# The maximum zone-centre phonon frequency without LO shift and density of crystals of space group R3m that contain tellurium

For 12 crystals of space group R3m that contain tellurium, we calculated the maximum zone-centre phonon frequency without LO shift and density with PBE in CP2K, and the results are listed in the table.

| crystal | max. phonon at Γ, no LO shift (cm⁻¹) | density (g/cm³) |
|---|---|---|
| HgZnTe2 | 165 | 6.5 |
| CdSnTeS | 162 | 5.9 |
| AuSnTeSe | 133 | 8.4 |
| KScTeS | 283 | 3.6 |
| Zn2TeSe | 204 | 5.2 |
| HgPbTeSe | 137 | 6.4 |
| Cd3Hg2Te5 | 145 | 6.2 |
| Hg2TeSe | 149 | 7.4 |
| CdHgTeS | 241 | 6.2 |
| ZnCdTeSe | 210 | 5.4 |
| LiGaTe2 | 359 | 4.5 |
| CrAgTe2 | 217 | 6.4 |

Here maximum zone-centre phonon frequency without LO shift and density tend to go in opposite directions: where the maximum zone-centre phonon frequency without LO shift is higher, the density is mostly lower. A counterexample is CrAgTe2, which has a higher maximum zone-centre phonon frequency without LO shift than CdSnTeS (217 cm⁻¹ against 162 cm⁻¹) and still a density that is higher (6.4 g/cm³ against 5.9 g/cm³). If we sort the table by density, AuSnTeSe comes out on top with 8.4 g/cm³ and KScTeS at the bottom with 3.6 g/cm³.

As a rule, volumes from PBE are slightly larger than measured, so the densities are slightly underestimated.